### The density of states near the Fermi level, maximum zone-centre phonon frequency without LO shift and Fermi velocity of crystals that contain gallium

For 10 crystals that contain gallium, the density of states near the Fermi level, maximum zone-centre phonon frequency without LO shift and Fermi velocity were calculated with PBEsol using VASP, and the results are gathered in the following table.

| crystal | DOS within 0.2 eV of the Fermi level (states/eV per atom) | max. phonon at Γ, no LO shift (cm⁻¹) | mean Fermi velocity (×10⁵ m/s) |
|---|---|---|---|
| LiGaInPt (F-43m) | 0.23 | 320.74 | 10.8 |
| TaAlGa2 (I-4m2) | 0.16 | 290.17 | 3.8 |
| ZnAlGa (P4mm) | 0.34 | 255.84 | 12.3 |
| GaCu3 (Cu3Au type) | 0.29 | 235.34 | 10.9 |
| Ga2PdPt (P4/mmm) | 0.35 | 199.62 | 8.3 |
| TaGaNi2 (Heusler) | 0.54 | 198.18 | 3.6 |
| LuGa3 (Cu3Au type) | 0.39 | 184.86 | 7.9 |
| NaGa2 (I4/mmm) | 0.28 | 178.48 | 9.7 |
| Ga2InCu (P4/mmm) | 0.42 | 164.59 | 12.1 |
| YGaPb (half-Heusler) | 0.74 | 159.72 | 5.3 |

Broadly speaking, the density of states near the Fermi level falls as the maximum zone-centre phonon frequency without LO shift rises in this set, so that crystals with a higher maximum zone-centre phonon frequency without LO shift mostly show a lower density of states near the Fermi level. An exception can be seen in Ga2PdPt compared with NaGa2, since Ga2PdPt has a higher maximum zone-centre phonon frequency without LO shift (199.62 cm⁻¹ as opposed to 178.48 cm⁻¹) but a higher density of states near the Fermi level (0.35 states/eV per atom as opposed to 0.28 states/eV per atom). Within this set, LiGaInPt has the highest maximum zone-centre phonon frequency without LO shift, at 320.74 cm⁻¹, whereas YGaPb has the lowest maximum zone-centre phonon frequency without LO shift, at 159.72 cm⁻¹.